This memo covers 13 point defects in crystals that contain sulfur. For each one the table gives defect formation energy and gap between filled and empty levels, as calculated with PBE+D3(BJ) in SIESTA.

| crystal | crystal structure | defect | defect formation energy (eV) | gap between filled and empty levels (eV) |
|---|---|---|---|---|
| Sn2SeS3 | P3m1 | S interstitial, +1% biaxial strain in the (0001) plane, cell of 25 atoms | 1.25 | 0.1 |
| Ga8Te3Se3S2 | P3m1 | Te vacancy (site 1 of 3), cell of 47 atoms | 1.40 | 0.4 |
| Al4TeSeS2 | P3m1 | Al vacancy (site 4 of 4), cell of 31 atoms | 0.69 | 0.0 |
| In2SeS | P3m1 | S-on-Se antisite (site 2 of 2), cell of 32 atoms | −0.29 | 0.5 |
| Ga4Se3S | P3m1 | Se-on-S antisite, cell of 32 atoms | 0.33 | 1.0 |
| Ga2In2Se3S | P3m1 | Ga-on-In antisite (next to 1 Ga and 3 S), cell of 32 atoms | −0.22 | 0.6 |
| GaInS2 | P6_3mc | Ga-on-In antisite, +1.5% biaxial strain in the (0001) plane, cell of 32 atoms | −0.32 | 0.8 |
| Sb6Te8S | C2/m | Te interstitial, cell of 31 atoms | 2.67 | 0.0 |
| SbSI | Pnma | Sb-on-I antisite, cell of 24 atoms | 2.93 | 0.2 |
| Sb4Te5S | P1 | Sb vacancy (site 1 of 4), cell of 29 atoms | 1.49 | 0.0 |
| Ga2SeS | R3m | S interstitial, cell of 53 atoms | 0.20 | 1.1 |
| SnSeS | P3m1 | Se vacancy (site 1 of 3), cell of 35 atoms | 1.39 | 0.2 |
| Zn3SeS2 | C222_1 | Se-on-S antisite (site 2 of 2), cell of 24 atoms | 0.51 | 1.9 |

In most cases a larger gap between filled and empty levels goes along with a lower defect formation energy. The Se-on-S antisite in Zn3SeS2 goes against this: its gap between filled and empty levels is larger than that of the S-on-Se antisite in In2SeS (1.9 eV against 0.5 eV), yet its defect formation energy is higher (0.51 eV against −0.29 eV). Taking the 4 crystals that contain tellurium as one group, their mean gap between filled and empty levels is 0.1 eV, while the rest of the table averages 0.7 eV. We treat the defects as neutral and take the pure elements as the source and sink for exchanged atoms.